# Calculated minimum optical phonon frequency and elastic constant C13 of crystals that contain silver

The table below lists the minimum optical phonon frequency and elastic constant C13 of 13 crystals that contain silver, as they were calculated with PET-OMat-S in UPET.

```
crystal	min. optical phonon at Γ (cm⁻¹)	C13 (GPa)
NbAlAgRu (I-4m2)	81.9	126.0
YCoAgB2 (I-4m2)	127.9	104.2
Ti3Ag5 (P4/mmm)	70.0	92.0
Ti2AlAg (P4/mmm)	109.5	88.7
Co2CuAg (P3m1)	60.8	81.7
TiGa2Ag (I-4m2)	93.0	71.8
KAg2BN2 (I4/mmm)	-34.3	60.3
NiAgAsBr (R3m)	46.5	55.6
Ni2Ag3 (P-3m1)	71.3	55.0
AgGe2BiP4 (I-4)	45.1	49.3
LaAg2 (P6/mmm)	74.6	43.2
SrAl2Ag (P4/mmm)	82.3	40.7
LiLaAg (P-6m2)	87.8	32.4
```

The elastic constant C13 ranged from 32.4 GPa for LiLaAg to 126.0 GPa for NbAlAgRu. Across these crystals, the elastic constant C13 did not follow the minimum optical phonon frequency in any recognisable way. Negative values in the phonon table were read as imaginary frequencies. Where one appeared, the structure was taken to be unstable in the form considered.